Calculations with SIESTA at the vdW-DF level have now been completed for 12 crystals of space group R3m, and the table gives their mean nearest-neighbour distance, band gap and density.

```
crystal    mean nearest-neighbour distance (Å)  band gap (eV)  density (g/cm³)
NbWCN                                    2.182          0.000             11.1
NbMoCN                                   2.169          0.000              7.9
NbCrCN                                   2.128          0.000              6.8
LuGaFeO4                                 2.044          0.000              6.6
TiNbCN                                   2.188          0.000              6.4
Sc4In3N7                                 2.313          0.934              5.8
ScAlGa2N4                                2.154          1.219              5.4
Mg2ZnCdO4                                2.203          1.456              5.4
ZnSiN2                                   1.808          0.662              4.5
Al2O3                                    1.896          4.192              3.6
NaBS2                                    2.093          0.452              2.1
LiBS2                                    2.008          0.934              2.1
```

As a rule, a larger band gap goes along with a lower density in this table. Against this trend, ScAlGa2N4 has a larger band gap than NaBS2 (1.219 eV and 0.452 eV), but its density of 5.4 g/cm³ is higher than the 2.1 g/cm³ of NaBS2. Along NbCrCN 6.8 g/cm³, NbMoCN 7.9 g/cm³, NbWCN 11.1 g/cm³, one element is replaced by the next one down its group, and the density goes up at each step. For the rest of the table the mean density is 4.4 g/cm³, whereas the 4 crystals that contain niobium average 8.1 g/cm³.